### The formation energy and band gap of crystals of 5 elements

The formation energy and band gap of 10 crystals of 5 elements were computed with PBE. GPAW 26.7.0 was used for all runs, and the table shows the results.

| crystal | formation energy (eV/atom) | band gap (eV) |
|---|---|---|
| CsK3Ag2BiSb (Pm) | −0.37 | 0.9 |
| ScBiSb2Te3Se3 (Pm) | −0.52 | 0.8 |
| In4Tl4IBr4Cl3 (I4mm) | −0.81 | 1.7 |
| Hg3WPb3Sb2O14 (P321) | −1.09 | 1.8 |
| Cs2CdPbBr2Cl4 (P4/mmm) | −1.49 | 1.8 |
| MgZnSiGeO6 (R3) | −2.09 | 3.4 |
| KLaTaBiO6 (P4mm) | −2.42 | 1.7 |
| KNaTaNbO6 (Pmmm) | −2.57 | 1.8 |
| LaScAlBiO6 (R3) | −2.62 | 2.4 |
| CaZrTiPbO6 (I-4) | −2.76 | 2.5 |

At the top of the range in formation energy is CsK3Ag2BiSb, with −0.37 eV/atom. At the bottom is CaZrTiPbO6, with −2.76 eV/atom. As a tendency, the band gap is smaller in crystals whose formation energy is higher. An exception to the trend: Hg3WPb3Sb2O14 has a higher formation energy than KLaTaBiO6 (−1.09 eV/atom against −2.42 eV/atom), but a larger band gap (1.8 eV against 1.7 eV). The 6 crystals that contain oxygen have a mean formation energy of −2.26 eV/atom. The others have a mean of −0.80 eV/atom.